# Crystals that contain thallium, calculated band gap and effective hole mass

The band gap and effective hole mass of 6 crystals that contain thallium were calculated with PBE, using GPAW 26.7.0, and are given in the table. Before these runs, each structure was relaxed with PBEsol.

| crystal | structure | band gap (eV) | hole mass (mₑ) |
|---|---|---|---|
| Cs2ScTlCl6 | Fm-3m | 3.29 | 0.7 |
| TlCl | Cmcm | 2.23 | 0.5 |
| TlBiI4 | Cmmm | 0.81 | 0.4 |
| Tl3AsS3 | R3m | 0.77 | 0.4 |
| TlSbI4 | Cmmm | 0.51 | 0.3 |
| TlAsI4 | Cmmm | 0.31 | 0.3 |

The band gap of Cs2ScTlCl6, 3.29 eV, is the largest in the table. That of TlAsI4, 0.31 eV, is the smallest. Effective hole mass tends to be larger where band gap is larger. For the 3 crystals that contain iodine, mean band gap is 0.54 eV. For all others it is 2.10 eV.

Measured band gaps are usually larger than those from PBE.